Films that contain arsenic and their calculated minimum direct gap, electron affinity and ionisation energy

We calculate the minimum direct gap, electron affinity and ionisation energy of 19 films that contain arsenic with r2SCAN, using the unnamed plane-wave code, and collect the values in the table below. Before these calculations, the crystal structures are relaxed with PBE.

```
crystal             crystal structure    film  minimum direct gap (eV)  electron affinity (eV)  ionisation energy (eV)
GaIn2As2N(100)                   Imm2   3.9 Å                     1.93                    3.75                   5.544
AlGa2In2As5(11-20)                R3m   8.4 Å                     1.41                    3.89                   5.294
In2AsP(11-20)                     R3m  10.7 Å                     1.11                    4.14                   5.252
Ga5AsP4(11-20)                    R3m   3.9 Å                     2.30                    3.65                   5.767
CaLiAs(10-10)                   P-62m   6.2 Å                     0.85                    2.33                   3.183
CuAsS(100)                       Pnma   5.7 Å                     0.34                    4.25                   4.583
CdAs(001)                        Pbca  12.3 Å                     0.75                    4.02                   4.682
Ga2AsN(11-20)                     R3m   3.6 Å                     2.51                    3.41                   5.674
GaInBAs3(11-20)                  P3m1   5.9 Å                     0.50                    4.65                   5.018
Al2Ga3SbAs4(010)                 Imm2   6.2 Å                     0.82                    4.81                   5.024
In5As4N(11-20)                    R3m   6.3 Å                     0.84                    4.42                   5.111
AlGaIn3As3N2(010)                  Cm   3.9 Å                     2.32                    3.57                   5.655
In5AsN4(100)                     Imm2   3.7 Å                     1.69                    3.99                   5.439
Al2Ga2SbAs3(11-20)                R3m   4.1 Å                     2.01                    3.57                   5.540
GaIn5As6(010)                      Cm   6.5 Å                     1.02                    4.28                   5.106
Ga2SbAs(11-20)                    R3m   4.2 Å                     1.75                    3.81                   5.265
Sr4As2O(100)                   I4/mmm   9.7 Å                     0.74                    1.90                   2.639
In4SbAs3(11-20)                  P3m1  11.1 Å                     0.86                    4.18                   5.044
Ga2InAs3(010)                    Imm2  18.7 Å                     0.78                    4.35                   5.131
```

Ga2AsN(11-20) has the largest minimum direct gap in the table, 2.51 eV, and CuAsS(100) has the smallest, 0.34 eV. Crystals with a higher ionisation energy tend to have a larger minimum direct gap as well, though the relation is not strict.

An exception is GaInBAs3(11-20): its ionisation energy of 5.018 eV is higher than that of CaLiAs(10-10) (3.183 eV), while its minimum direct gap of 0.50 eV is smaller than that of CaLiAs(10-10) (0.85 eV). For the crystals that contain nitrogen, 5 in number, the mean minimum direct gap is 1.86 eV, while the remaining crystals average 1.09 eV.